The values in the following table are the surface energy and work function of 6 films with (100) faces. I obtained them from PBEsol calculations carried out in GPAW with local orbitals.

<table>
<tr><th>crystal</th><th>crystal structure</th><th>film</th><th>surface energy (J/m²)</th><th>work function (eV)</th></tr>
<tr><td>RuP2(100)</td><td>Pnnm</td><td>7.7 Å</td><td>2.8</td><td>5.0</td></tr>
<tr><td>PdPtSi2(100)</td><td>Pmn2_1</td><td>5.3 Å</td><td>1.8</td><td>4.8</td></tr>
<tr><td>MgSc2Ga2(100)</td><td>P4/mbm</td><td>7.2 Å</td><td>1.6</td><td>3.7</td></tr>
<tr><td>CaMnSn(100)</td><td>P4/nmm</td><td>8.9 Å</td><td>1.0</td><td>3.5</td></tr>
<tr><td>Li2Sn5(100)</td><td>P4/mbm</td><td>10.2 Å</td><td>0.6</td><td>3.8</td></tr>
<tr><td>KGa2In2(100)</td><td>I4/mmm</td><td>4.6 Å</td><td>0.5</td><td>3.3</td></tr>
</table>

The largest work function in the table belongs to RuP2(100) (5.0 eV), the smallest to KGa2In2(100) (3.3 eV). Where one crystal has a higher surface energy than another, its work function is usually larger too. Compare MgSc2Ga2(100) and Li2Sn5(100). Although the surface energy of MgSc2Ga2(100) (1.6 J/m²) is higher than that of Li2Sn5(100) (0.6 J/m²), the work function of MgSc2Ga2(100) (3.7 eV) is smaller than that of Li2Sn5(100) (3.8 eV).